### Crystals that contain cobalt: densities of states near the Fermi level

For this table I ran VASP 6.6.1 with r2SCAN on 9 crystals that contain cobalt and took their densities of states near the Fermi level from the output. The crystal structures I started from were relaxed with PBE. The mean atomic mass is not something I calculated. It follows directly from the formula.

| crystal | structure | mean atomic mass (u) | DOS within 0.2 eV of the Fermi level (states/eV per atom) |
|---|---|---|---|
| CoPd2PtSi4 | Pm | 72.40 | 0.246 |
| CoNi2Ge6 | I4/mmm | 68.01 | 0.358 |
| Ta3Co2NiSi3 | P3m1 | 89.30 | 0.387 |
| Co2RuSi6 | Immm | 43.05 | 0.429 |
| TiCo | CsCl type | 53.40 | 0.618 |
| LaCo2Si2 | I4/mmm | 62.59 | 0.638 |
| Ta2Co | I4/mcm | 140.28 | 0.851 |
| Co2NiW3 | P-3m1 | 121.35 | 0.872 |
| LaCo5 | P6/mmm | 72.26 | 1.334 |

Of all the crystals here, LaCo5 has the highest density of states near the Fermi level, 1.334 states/eV per atom, and CoPd2PtSi4 the lowest density of states near the Fermi level, 0.246 states/eV per atom. I can't find any clear relation between mean atomic mass and density of states near the Fermi level in this table. Among the 4 crystals that contain silicon, the mean density of states near the Fermi level is 0.425 states/eV per atom, compared with 0.807 states/eV per atom for the remaining ones. CoPd2PtSi4 and LaCo5 have nearly the same mean atomic mass (72.40 u and 72.26 u), but their densities of states near the Fermi level differ clearly: 0.246 states/eV per atom and 1.334 states/eV per atom.